For 8 crystals that contain sulfur I computed the band gap and effective hole mass with r2SCAN in VASP. The table gives the results. The calculations start from structures previously relaxed with rev-vdW-DF2. The mean atomic mass is not a calculated result but follows from the formula.

```
crystal,band gap (eV),mean atomic mass (u),hole mass (mₑ)
PbS (Cmcm),1.40,119.6,0.23
WMo3Te5S3 (Pm),0.85,100.5,1.84
ZnPbSeS (P6_3mc),0.91,95.9,0.53
Ge4Te3S (Pm),0.32,88.2,0.09
W4SeS7 (P3m1),0.98,86.6,0.85
MgPbSeS (P6_3mc),1.67,85.6,0.72
Ge8TeSe5S2 (Pm),0.80,73.0,0.41
Ge4Se3S (P-1),0.99,69.9,0.39
```

In this table I see no clear relation between the band gap and the effective hole mass. For the 3 crystals that contain lead, the band gap averages 1.33 eV, while the others average 0.79 eV.